Young's modulus, maximum zone-centre phonon frequency without LO shift, bulk modulus and formation energy of crystals of three elements

UPET calculations at the PET-MAD-S 1.6 level gave the Young's modulus, maximum zone-centre phonon frequency without LO shift, bulk modulus and formation energy of 13 crystals of three elements shown in the table.

<table>
<tr><th>crystal</th><th>structure</th><th>Young's modulus (GPa)</th><th>max. phonon at Γ, no LO shift (cm⁻¹)</th><th>bulk modulus (GPa)</th><th>formation energy (eV/atom)</th></tr>
<tr><td>Al2Ga5N7</td><td>R-3m</td><td>401</td><td>749</td><td>254.2</td><td>−0.5641</td></tr>
<tr><td>TaMoC2</td><td>R3m</td><td>113</td><td>614</td><td>225.6</td><td>0.0949</td></tr>
<tr><td>YAl4N5</td><td>R-3m</td><td>375</td><td>804</td><td>222.2</td><td>−1.4001</td></tr>
<tr><td>ZrTiN</td><td>Pmn2_1</td><td>274</td><td>574</td><td>181.8</td><td>−1.3955</td></tr>
<tr><td>ZrTaSi2</td><td>P2_1/m</td><td>256</td><td>436</td><td>165.9</td><td>−0.7278</td></tr>
<tr><td>B5As2P3</td><td>C2</td><td>326</td><td>772</td><td>154.6</td><td>−0.3263</td></tr>
<tr><td>TiMoSi2</td><td>Pmmm</td><td>144</td><td>418</td><td>150.7</td><td>−0.3051</td></tr>
<tr><td>GaPd3Pb2</td><td>R-3m</td><td>59</td><td>216</td><td>100.5</td><td>−0.3177</td></tr>
<tr><td>LiGaAg2</td><td>Heusler</td><td>75</td><td>340</td><td>74.0</td><td>−0.1972</td></tr>
<tr><td>LiIn2Pd</td><td>Heusler</td><td>79</td><td>310</td><td>71.5</td><td>−0.5215</td></tr>
<tr><td>AlIn5P6</td><td>P3m1</td><td>84</td><td>435</td><td>67.5</td><td>−0.4128</td></tr>
<tr><td>ZnCdSi</td><td>P-6m2</td><td>22</td><td>308</td><td>61.4</td><td>0.2970</td></tr>
<tr><td>Pb3SeS2</td><td>P-3m1</td><td>66</td><td>224</td><td>53.3</td><td>−0.6974</td></tr>
</table>

A higher Young's modulus usually goes together with a higher maximum zone-centre phonon frequency without LO shift in this table. This does not hold for ZrTaSi2 and TaMoC2: ZrTaSi2 has the higher Young's modulus of the two, 256 GPa compared with 113 GPa, while its maximum zone-centre phonon frequency without LO shift of 436 cm⁻¹ is lower than the 614 cm⁻¹ of TaMoC2. The highest maximum zone-centre phonon frequency without LO shift in the table is that of YAl4N5, 804 cm⁻¹, and the lowest is that of GaPd3Pb2, 216 cm⁻¹.